# Table of maximum shift of a host atom and outward shift of the neighbours for point defects in crystals that contain selenium

This entry gives the calculated maximum shift of a host atom and outward shift of the neighbours for 9 point defects in crystals that contain selenium, obtained with PET-OMat-S+D3(BJ) in UPET 0.3.1.

| crystal | crystal structure | defect | max. shift of a host atom (Å) | mean outward shift of neighbours (Å) |
|---|---|---|---|---|
| Ga3InSe2S2 | P3m1 | S-on-Se antisite (site 2 of 2), cell of 32 atoms | 0.04 | −0.04 |
| ZnSe | zinc blende | Se vacancy, cell of 31 atoms | 0.75 | −0.24 |
| ZrHfSeS3 | Pm | Se-on-S antisite (site 3 of 3), cell of 24 atoms | 0.03 | 0.03 |
| MgZnSe2 | P6_3mc | Se vacancy (next to 1 Mg and 3 Zn), cell of 31 atoms | 0.85 | −0.15 |
| In2SeS | R3m | S-on-Se antisite, cell of 28 atoms | 0.04 | −0.03 |
| Sb2TeSe2 | R3m | Sb-on-Te antisite, +2% biaxial strain in the (0001) plane, cell of 35 atoms | 0.11 | −0.11 |
| ZrHf2Se6 | P-3m1 | Zr-on-Hf antisite, cell of 36 atoms | 0.02 | 0.02 |
| W3MoSe4S4 | P3m1 | Se vacancy (site 2 of 4), cell of 35 atoms | 0.04 | −0.03 |
| Zn5SeS4 | I-4 | Se-on-S antisite, cell of 30 atoms | 0.09 | 0.09 |

No crystal here exceeds the Se-on-S antisite in Zn5SeS4 in outward shift of the neighbours (0.09 Å), and none falls below the Se vacancy in ZnSe (−0.24 Å). As a rule, the outward shift of the neighbours is smaller where the maximum shift of a host atom is larger, with some exceptions.

Against the trend, the outward shift of the neighbours of the Se-on-S antisite in Zn5SeS4 is larger than that of the S-on-Se antisite in Ga3InSe2S2, 0.09 Å against −0.04 Å, although its maximum shift of a host atom is larger, 0.09 Å against 0.04 Å. Among the crystals that contain sulfur, 5 in number, the outward shift of the neighbours averages 0.00 Å. Among the rest it averages −0.12 Å.